# Calculated volume per atom and band gap, crystals that contain oxygen

Calculated values of volume per atom and band gap for 12 crystals that contain oxygen are given below. All runs used PBEsol in VASP.

| crystal | structure | volume per atom (Å³) | band gap (eV) |
|---|---|---|---|
| La2AlBiO6 | P4/mmm | 13.93 | 0.0 |
| Sc2CuO4 | R3m | 11.81 | 0.0 |
| ZrHf2NbO8 | C2/m | 12.29 | 0.0 |
| ZrNbGe2O6 | Pmm2 | 13.42 | 0.0 |
| Ba2Ca2Fe3HgO8 | P4/mmm | 14.27 | 0.0 |
| Na2SnPCO7 | P2_1/m | 13.79 | 0.0 |
| MgZnCdO3 | C2/m | 10.81 | 0.9 |
| TiO2 | Pa-3 | 9.50 | 1.4 |
| LiHC2O2 | P-1 | 9.70 | 3.1 |
| Ba3CaTa2O9 | P-3m1 | 14.60 | 3.2 |
| SrCaTaAlO6 | F-43m | 11.52 | 3.6 |
| Ti2GeO6 | C222 | 18.80 | 3.7 |

In this table, knowing the band gap of a crystal said little about its volume per atom. Of the crystals in the table, Ti2GeO6 had the largest volume per atom (18.80 Å³) and TiO2 the smallest volume per atom (9.50 Å³).